## Table of lattice parameter a and Fermi velocity for crystals with the Heusler structure

For 9 crystals with the Heusler structure, the lattice parameter a and Fermi velocity were computed with optB88-vdW, using VASP 6.6.1. The results are given in the table. The mean atomic mass is included for reference. It is fixed by the formula, not computed.

```
crystal,mean atomic mass (u),a (Å),mean Fermi velocity (×10⁵ m/s)
VAlNi2,49,5.79,2.296
LiAl2Pd,42,6.10,10.727
LiAl2Ir,63,6.04,7.774
NiCu2Sn,76,6.08,7.289
LiAl2Ni,30,5.88,9.420
NiCu2Pb,98,6.24,6.354
LiPt2Sn,129,6.36,7.740
LiPd2Sn,85,6.34,8.532
TiAlNi2,48,5.88,3.047
```

Crystals with a larger lattice parameter a mostly have a higher mean atomic mass as well, though this is a tendency and not a strict rule. Compare LiAl2Pd with VAlNi2. Although LiAl2Pd has the larger lattice parameter a (6.10 Å versus 5.79 Å), its mean atomic mass of 42 u is lower than the 49 u of VAlNi2.